Using PBEsol in VASP 6.6.1, we calculated the minimum direct gap, electron affinity and ionisation energy of 8 films with (110) faces, which the table below summarizes. Prior to these calculations, the structures were relaxed with LDA.

| crystal | crystal structure | film | minimum direct gap (eV) | electron affinity (eV) | ionisation energy (eV) |
|---|---|---|---|---|---|
| TiO2(110) | rutile | 9.6 Å | 1.4 | 5.97 | 7.42 |
| SrF2(110) | fluorite | 12.0 Å | 5.7 | 0.81 | 6.48 |
| RbKCl2(110) | P4/mmm | 9.4 Å | 5.0 | 1.10 | 6.06 |
| ZrO2(110) | I4_1/amd | 7.0 Å | 3.3 | 2.50 | 5.83 |
| AlAgTe2(110) | I-42d | 6.6 Å | 0.6 | 4.81 | 5.41 |
| Zn2Ge2As3P(110) | – | 8 Å, P at the surface | 0.9 | 4.65 | 5.04 |
| ZnGeAs2(110) | – | 8 Å, As at the surface | 0.9 | 4.58 | 4.90 |
| GaAs(110) | Pa-3 | 12.2 Å | 0.2 | 4.38 | 4.60 |

Where the ionisation energy is higher, the minimum direct gap is usually larger too. The trend does not hold for TiO2(110) and RbKCl2(110). Although the ionisation energy of TiO2(110) is higher (7.42 eV compared with 6.06 eV), its minimum direct gap is smaller, at 1.4 eV against 5.0 eV. For the 3 crystals that contain arsenic, the mean minimum direct gap is 0.7 eV. The remaining crystals average 3.2 eV. The minimum direct gap is largest for SrF2(110) (5.7 eV) and smallest for GaAs(110) (0.2 eV).